**Calculated minimum optical phonon frequency, band gap and volume per atom of crystals of space group Pmm2 that contain oxygen**

Using VASP with PBEsol, I calculated the minimum optical phonon frequency, band gap and volume per atom of 11 crystals of space group Pmm2 that contain oxygen, and these are the values.

\begin{tabular}{lrrr}
\hline
crystal & min. optical phonon at Γ (cm⁻¹) & band gap (eV) & volume per atom (Å³) \\
\hline
MgZn3O4 & 92.07 & 1.14 & 11.8 \\
KLiTa2O6 & 75.07 & 2.10 & 12.6 \\
CsLiTa2O6 & 65.06 & 2.70 & 17.9 \\
SrTi2PbO6 & 59.40 & 2.05 & 12.1 \\
ScCuTeO & 50.21 & 0.00 & 17.7 \\
RbYSeO & 40.77 & 0.76 & 29.5 \\
Ba2TaBiO6 & 33.06 & 1.85 & 17.4 \\
Ba2LaTaO6 & 32.48 & 2.94 & 17.7 \\
CaSn2PbO6 & -28.89 & 1.38 & 13.5 \\
HfTiPb2O6 & -45.88 & 2.28 & 13.3 \\
ZrTiSn2O6 & -64.26 & 1.43 & 13.5 \\
\hline
\end{tabular}

Knowing the volume per atom of a crystal here says little about its minimum optical phonon frequency. The volume per atom ranges from 11.8 Å³ for MgZn3O4 to 29.5 Å³ for RbYSeO. With PBEsol, calculated band gaps usually come out smaller than measured values. Where the table gives a negative phonon frequency, the frequency is in fact imaginary, which tells me the structure is not stable in this form.